This table holds the volume per atom, formation energy and density of states near the Fermi level of 14 crystals that contain sulfur. The numbers come from vdW-DF-C09 calculations run in SIESTA.

| crystal | structure | volume per atom (Å³) | formation energy (eV/atom) | DOS within 0.2 eV of the Fermi level (states/eV per atom) |
|---|---|---|---|---|
| Zn4SnS5 | R-3m | 17.612 | -0.7154 | 0.1 |
| SbAsTe2S | Cm | 27.194 | -0.0116 | 0.1 |
| IrSO | Cmmm | 13.617 | -0.7142 | 0.6 |
| NiAsS | Immm | 16.242 | -0.1725 | 0.4 |
| PtSnSe2S2 | C2/m | 21.526 | -0.5124 | 0.1 |
| VMoS5 | I4mm | 29.717 | -0.3232 | 0.6 |
| MnSnS3 | R3m | 19.476 | -0.6454 | 0.4 |
| VCrS4 | P-6m2 | 15.932 | -1.0685 | 0.4 |
| NiSnS3 | R3m | 18.030 | -0.5082 | 0.5 |
| Sr2OsS2O2 | Imm2 | 18.080 | -1.7978 | 0.4 |
| Hg4SnS5 | R-3m | 21.140 | -0.4707 | 0.2 |
| Ga2Ge2S5 | P-3m1 | 19.072 | -0.6978 | 0.1 |
| LiMo3S6 | P-3m1 | 16.111 | -1.0570 | 0.6 |
| InSbTe2S | Cm | 28.356 | -0.0641 | 0.5 |

The formation energy spans from -1.7978 eV/atom for Sr2OsS2O2 to -0.0116 eV/atom for SbAsTe2S. As a rule, a larger volume per atom comes with a higher formation energy. There may be exceptions. Take MnSnS3 and NiAsS. The volume per atom of MnSnS3 is larger (19.476 Å³ vs. 16.242 Å³), but its formation energy is lower (-0.6454 eV/atom vs. -0.1725 eV/atom). This goes against the trend. Sr2OsS2O2 and IrSO are also an exception. Sr2OsS2O2 has the larger volume per atom (18.080 Å³ against 13.617 Å³). But its formation energy is lower: -1.7978 eV/atom against -0.7142 eV/atom. Compare NiAsS and VCrS4. The volume per atom is nearly equal (16.242 Å³ and 15.932 Å³). The formation energy, however, is -0.1725 eV/atom and -1.0685 eV/atom.